**Overview of Young's modulus, bulk modulus and mean nearest-neighbour distance in crystals of space group Pmn2_1**

Each row below is one of 8 crystals of space group Pmn2_1, with its Young's modulus, bulk modulus and mean nearest-neighbour distance as calculated by the unnamed code using PBE.

```
crystal     Young's modulus (GPa)  bulk modulus (GPa)  mean nearest-neighbour distance (Å)
InHO2                      152.40                 114                               1.4474
GaHO2                      207.46                 126                               1.3953
Ti2NiIrGe2                 197.56                 171                               2.5024
Li2MgSiS4                   47.55                  41                               2.2474
MgCu2SiS4                   76.84                  73                               2.2328
CdHgS2                      44.48                  52                               2.5733
MgZnO2                     119.26                 121                               1.9898
Si2GeC                     201.28                 110                               2.0324
```

At the upper end of the bulk modulus range is Ti2NiIrGe2, with 171 GPa. At the lower end is Li2MgSiS4, with 41 GPa. As a rule of thumb for this set, the higher the bulk modulus, the higher the Young's modulus, with some exceptions. One exception is MgZnO2. Its bulk modulus is higher than that of Si2GeC (121 GPa against 110 GPa), yet its Young's modulus is lower (119.26 GPa against 201.28 GPa). The mean bulk modulus is 55 GPa for the 3 crystals that contain sulfur and 128 GPa for all the others.